For 8 crystals of space group P-6m2 that contain nitrogen, the table gives Fermi velocity and lattice parameter a. The values come from LDA calculations that I run in CP2K 2026.2.

```
crystal  mean Fermi velocity (×10⁵ m/s)  a (Å)
CdSiN2                              4.3  3.349
MgSiN2                              2.3  3.204
AlPN2                               5.2  3.118
Mo2PN                               4.1  2.981
ZrMoN2                              2.7  2.966
TiMoN2                              2.1  2.827
Mn2AsN                              2.5  2.798
CoBN2                               5.5  2.792
```

Between the lattice parameter a and the Fermi velocity, this table shows no clear relation. CoBN2 has the smallest lattice parameter a, 2.792 Å, and CdSiN2 the largest, 3.349 Å.